Calculated substitution energy and density of states near the Fermi level are given for 11 point defects in crystals that contain iridium, using PBEsol as implemented in the unnamed code.

```
crystal	crystal structure	defect	substitution energy (eV)	DOS within 0.4 eV of the Fermi level (states/eV per atom)
Ir5Sn7	I4mm	Co-doped, cell of 36 atoms	0.370	0.40
TiIrO4	Cmmm	Rh-doped, cell of 24 atoms	-0.220	0.36
NbIr	P4/mmm	Mo-doped, cell of 32 atoms	0.253	0.80
ThGaIr	P-62m	Ru-doped, cell of 27 atoms	0.873	0.63
FeIr4	I4/m	Al-doped, cell of 30 atoms	-1.194	0.92
TiIr3	Cu3Au type	V-doped, cell of 32 atoms	0.837	0.69
IrRuSi2	P4/mmm	Ni-doped, cell of 32 atoms	-0.397	0.57
TaCo4Ir	F-43m	Zn-doped, cell of 24 atoms	0.003	1.29
Ir3Te4Se4	P-1	Br-doped, cell of 33 atoms	0.270	0.37
HfTiIr2Si4	Pm	Co-doped, cell of 32 atoms	0.620	0.53
IrO2	P4_2/mnm	Ta-doped, cell of 24 atoms	-5.747	0.40
```

Across these crystals, substitution energy does not follow density of states near the Fermi level in any evident way. All defects are neutral, and their energies refer to atoms exchanged with the pure elements.